### Calculated minimum direct gap and electronic permittivity of crystals of three elements

Below are 11 crystals of three elements with their minimum direct gap and electronic permittivity. We computed them with LDA, using VASP 6.6.1. Before the calculations, the structures were relaxed with r2SCAN.

```
crystal	structure	minimum direct gap (eV)	electronic relative permittivity
ThSiO4	I4_1/amd	5.0	3.75
MgBeC4	Cmmm	2.6	5.07
LiLaO2	P6_3/mmc	3.3	3.57
LaCuO2	P6_3/mmc	2.5	4.81
ScIn3O6	R3	2.2	4.82
ZnGeO3	R3c	1.8	4.70
HfSiO4	I4_1/amd	5.7	3.97
Hf3SiO8	Immm	2.6	4.66
RbAsF6	R-3	5.5	2.04
SrMgC4	Cmmm	2.6	3.68
ZnSnO3	R-3	1.6	4.71
```

In most cases, the crystal with the higher electronic permittivity has the smaller minimum direct gap. Compare MgBeC4 and ZnGeO3. MgBeC4 has a higher electronic permittivity (5.07, against 4.70 for ZnGeO3), but a larger minimum direct gap (2.6 eV, against 1.8 eV). HfSiO4 and LiLaO2 break the trend too. The electronic permittivity is 3.97 for HfSiO4 and 3.57 for LiLaO2, so it is higher for HfSiO4. The minimum direct gap is 5.7 eV for HfSiO4 and 3.3 eV for LiLaO2, so HfSiO4's minimum direct gap is larger. The electronic permittivity is highest for MgBeC4, with 5.07, and lowest for RbAsF6, with 2.04. ThSiO4 and SrMgC4 match closely in electronic permittivity, at 3.75 and 3.68. In minimum direct gap they differ clearly, at 5.0 eV and 2.6 eV.